SIESTA calculations with WC gave the elastic constant C12, mean nearest-neighbour distance, shear modulus and Poisson's ratio of the 7 crystals that contain palladium in the table.

| crystal | structure | C12 (GPa) | mean nearest-neighbour distance (Å) | shear modulus (GPa) | Poisson's ratio |
|---|---|---|---|---|---|
| LiPdSn2 | Heusler | 73.62 | 2.9118 | 13.74 | 0.4180 |
| MgPd | P4/mmm | 76.33 | 2.7363 | 36.23 | 0.3432 |
| LiPd | WC type | 96.10 | 2.6104 | 37.06 | 0.3219 |
| AuPd | CsCl type | 177.38 | 2.7457 | 41.88 | 0.3938 |
| CuPd | CsCl type | 162.33 | 2.5636 | 46.32 | 0.3761 |
| Ni3Pd | Cu3Au type | 191.40 | 2.5386 | 95.14 | 0.3180 |
| Pd3Ru | Cu3Au type | 198.56 | 2.7243 | 97.39 | 0.3206 |

Of all entries, Pd3Ru reaches the highest elastic constant C12, 198.56 GPa, while LiPdSn2 has the lowest elastic constant C12, 73.62 GPa. Sorting by elastic constant C12 roughly sorts by shear modulus as well, with higher shear moduli mostly among crystals of higher elastic constant C12. An exception: AuPd has a higher elastic constant C12 than CuPd (177.38 GPa against 162.33 GPa), yet its shear modulus is lower (41.88 GPa against 46.32 GPa).